## Density, band gap and volume per atom across crystals that contain cadmium

The table below covers 18 crystals that contain cadmium and gives the density, band gap and volume per atom of each. PBE+D3(BJ) calculations in SIESTA 5.4.2 supply every value.

```
crystal       structure  density (g/cm³)  band gap (eV)  volume per atom (Å³)
CdHgTeSe           Pmm2             6.71            0.0                  32.1
Mg3CdO4           Pm-3m             4.79            1.1                  10.8
ZnCdSe2           P-4m2             5.51            1.0                  25.3
Cs2CdCl3F          I4mm             3.81            3.4                  31.4
MgCdTe2            P3m1             4.75            1.5                  34.2
MgCdCl4            C2/m             3.29            4.0                  23.5
CdHgTeSe            R3m             6.72            0.0                  32.1
Cd6Te4SeS          C222             5.60            0.7                  32.0
Cd7HgTe2S6         P3m1             5.51            0.0                  27.0
ZnCdP2S6             C2             3.47            2.0                  20.7
CdHg3Te4          P-43m             7.45            0.0                  34.1
MgZnCd2O4          Amm2             5.26            0.7                  14.9
Mg2Zn2Cd2S5O         Cm             3.89            1.4                  20.7
MgZnCd2Te4          I-4             5.20            1.3                  32.9
ZnCdO2           Pmc2_1             6.14            0.2                  14.2
MgZnCd2Se4         Imm2             4.85            1.2                  27.0
CdS                 R3m             4.74            1.3                  25.3
CdHgS2             P3m1             6.03            0.4                  26.0
```

MgCdCl4 shows the lowest density (3.29 g/cm³), while CdHg3Te4 shows the highest (7.45 g/cm³). The data show a tendency for the band gap to fall as the density rises, so crystals with a higher density mostly show a smaller band gap. ZnCdO2 breaks the pattern relative to Cd7HgTe2S6. Its density is higher (6.14 g/cm³ against 5.51 g/cm³), while its band gap is larger (0.2 eV against 0.0 eV).